In the following table you will find 6 point defects in crystals that contain gallium together with their defect formation energy, maximum shift of a host atom and maximum gap near the Fermi level. All of these numbers were calculated with PBEsol in Quantum ESPRESSO.

| crystal | crystal structure | defect | defect formation energy (eV) | max. shift of a host atom (Å) | max. gap near the Fermi level (eV) |
|---|---|---|---|---|---|
| AlGa5N6 | Cm | Al-on-Ga antisite (site 1 of 5), cell of 36 atoms | -1.739 | 0.051 | 2.1 |
| GaCuO2 | P6_3/mmc | Li interstitial, cell of 33 atoms | 0.739 | 0.273 | 0.7 |
| YGa3N4 | P-43m | Ga-on-Y antisite, cell of 32 atoms | 0.944 | 0.205 | 1.3 |
| Sc3GaIn4N8 | P3m1 | In-on-Sc antisite (site 2 of 3), cell of 48 atoms | 3.689 | 0.146 | 0.8 |
| Sc2AlGaO6 | R3 | Ga-on-Sc antisite (site 1 of 2), cell of 40 atoms | 4.081 | 0.107 | 4.0 |
| AlGa2N3 | Imm2 | Al vacancy, cell of 29 atoms | 9.326 | 0.239 | 1.6 |

The largest maximum gap near the Fermi level in the table belongs to the Ga-on-Sc antisite in Sc2AlGaO6, at 4.0 eV, and the smallest to the Li interstitial in GaCuO2, at 0.7 eV. A larger maximum gap near the Fermi level usually goes with a smaller maximum shift of a host atom here. Compare the Al vacancy in AlGa2N3 with the In-on-Sc antisite in Sc3GaIn4N8. Although the Al vacancy in AlGa2N3 has the larger maximum gap near the Fermi level, 1.6 eV against 0.8 eV, its maximum shift of a host atom of 0.239 Å is larger than that of the In-on-Sc antisite in Sc3GaIn4N8, 0.146 Å. Of the crystals in the table, 3 contain aluminium. Their mean maximum gap near the Fermi level is 2.6 eV, while the others average 0.9 eV.